For 12 crystals of space group Imm2 I calculated the minimum direct gaps with HSE06@PBE, using GPAW 26.7.0. The results are in the table. Structure relaxation was done earlier, with r2SCAN. The mean atomic mass column comes straight from the formula, not from the calculations.

```
crystal    minimum direct gap (eV)  mean atomic mass (u)
BaSrHf2O6                     5.68                 67.79
BaGe6N8                       4.59                 45.68
Si3Ge3N8                      3.42                 29.59
Hf3Si3N8                      3.36                 52.27
Mg2Zn3O5                      3.23                 32.47
Hg2SiH2O5                     2.68                 51.13
B3Sb2As                       1.89                 58.48
Ga5As4P                       1.50                 67.93
AlIn2As2P                     1.26                 72.91
Cd5Te4Se                      1.19                115.14
Ga3Sb2P                       0.78                 80.61
SiGe3                         0.66                 61.49
```

On the whole, the minimum direct gap is smaller where the mean atomic mass is higher. An exception is BaSrHf2O6: its mean atomic mass is higher than that of Mg2Zn3O5 (67.79 u against 32.47 u), yet its minimum direct gap is larger (5.68 eV against 3.23 eV). I see the same break in the pattern for AlIn2As2P compared with SiGe3. AlIn2As2P has a higher mean atomic mass, 72.91 u to 61.49 u, while its minimum direct gap (1.26 eV) is larger than that of SiGe3 (0.66 eV).